Density of states near the Fermi level, mean nearest-neighbour distance and density for a set of crystals that contain titanium

For this exercise we took 8 crystals that contain titanium and calculated their density of states near the Fermi level, mean nearest-neighbour distance and density with SCAN, using VASP 6.6.1. The results are in the table. Note for beginners: the mean atomic mass was obtained from the chemical formula alone, not from the calculations.

```
crystal           DOS within 0.2 eV of the Fermi level (states/eV per atom)  mean atomic mass (u)  mean nearest-neighbour distance (Å)  density (g/cm³)
Ti2N (rutile)                                                           0.5                  36.6                                 2.07              4.9
Ti3VCN3 (Amm2)                                                          0.4                  31.1                                 2.09              5.5
Hf3TiN4 (P4/mmm)                                                        0.3                  79.9                                 2.18             12.1
TiMo2N (P4/nmm)                                                         0.6                  63.4                                 2.21              8.3
TiVP2 (Imm2)                                                            0.5                  40.2                                 2.42              4.7
TiTaSi (P4/nmm)                                                         0.5                  85.6                                 2.59              8.7
TiAl6Mo (Cmmm)                                                          0.2                  38.2                                 2.68              4.2
TiW (Cmmm)                                                              1.3                 115.9                                 2.72             12.3
```

The density was highest for TiW at 12.3 g/cm³ and lowest for TiAl6Mo at 4.2 g/cm³. When we sorted the crystals by density, the mean atomic mass mostly rose along with it: where the density was higher, the mean atomic mass was usually higher too.

The trend did not hold for every pair. Ti3VCN3 had the higher density (5.5 g/cm³ against 4.7 g/cm³), yet its mean atomic mass (31.1 u) was lower than that of TiVP2 (40.2 u). TiVP2 turned out less dense than Ti3VCN3 even though its atoms were heavier. This was because the volume per atom of TiVP2 was 14.3 Å³, compared with 9.4 Å³ for Ti3VCN3. Since density equals mean atomic mass over volume per atom, the larger volume outweighed the higher mass. With a density of 12.1 g/cm³, Hf3TiN4 was almost level with TiW at 12.3 g/cm³. The mean atomic mass, however, was 79.9 u for Hf3TiN4 and 115.9 u for TiW.